### Maximum atomic spin moments across crystals of space group Pnma

The following table covers 10 crystals of space group Pnma and gives their maximum atomic spin moments as calculated with r2SCAN in VASP 6.6.1. The crystal structures come from an earlier relaxation with PBE+U. We take the mean atomic mass from the formula. It is not a calculation result.

| crystal | max. spin moment of an atom (μB) | mean atomic mass (u) |
|---|---|---|
| CrSO4 | 3.76 | 25 |
| FeCoGeO4 | 3.67 | 36 |
| BaYMnO4 | 3.55 | 49 |
| CoCuF5 | 3.16 | 31 |
| CrInO3 | 2.84 | 43 |
| GaCo2O3F | 2.71 | 36 |
| CoAu2O4 | 2.65 | 74 |
| CrAgAuO4 | 0.00 | 60 |
| NaVPbO4 | 0.00 | 49 |
| MgVTlO4 | 0.00 | 49 |

In general, where the maximum atomic spin moment is larger, the mean atomic mass is lower. The trend fails for BaYMnO4 against GaCo2O3F: BaYMnO4 leads in maximum atomic spin moment (3.55 μB against 2.71 μB), but its mean atomic mass is higher (49 u against 36 u). NaVPbO4 and CoAu2O4 form another counterexample. CoAu2O4 carries the larger maximum atomic spin moment of the two, 2.65 μB to 0.00 μB, yet CoAu2O4 ends up with a higher mean atomic mass, 74 u versus 49 u.